# Maximum gap near the Fermi level and distance to the site's neighbours for a set of point defects in crystals that contain oxygen

Listed are 10 point defects in crystals that contain oxygen together with their maximum gap near the Fermi level and distance to the site's neighbours. The values were calculated in SIESTA with WC.

```
crystal   crystal structure                                                                defect  max. gap near the Fermi level (eV)  mean distance to neighbours (Å)
LuYTa2O8                 P2                                            Ti-doped, cell of 24 atoms                                 3.6                             2.03
YAuO2              P6_3/mmc                                            Al-doped, cell of 32 atoms                                 1.8                             2.00
ZnO             zinc blende                                                               12.5% H                                 1.7                             1.99
HfSnO4                 Cmmm                        6.25% F, +3% biaxial strain in the (001) plane                                 1.6                             2.25
Mg3ZnO4                  Cm                   16.7% Al, −1.5% biaxial strain in the (11-20) plane                                 1.6                             1.84
Hf4S7O                   P1                                                              14.3% Cl                                 1.0                             2.64
CaHgSO               P6_3mc  Sc-doped, +1.6% biaxial strain in the (0001) plane, cell of 32 atoms                                 0.8                             2.04
WMoO6                  P4mm                                            Nb-doped, cell of 32 atoms                                 0.4                             1.93
BaPbO3               I4/mcm                                                               8.33% F                                 0.3                             2.34
Cu2PbO2                C2/c                                                                25% Zn                                 0.2                             1.92
```

At the upper end of the distance to the site's neighbours values stands Hf4S7O with 14.3% Cl, with 2.64 Å. At the lower end stands Mg3ZnO4 with 16.7% Al, with 1.84 Å. Within this table, the maximum gap near the Fermi level and the distance to the site's neighbours show no clear relation to each other.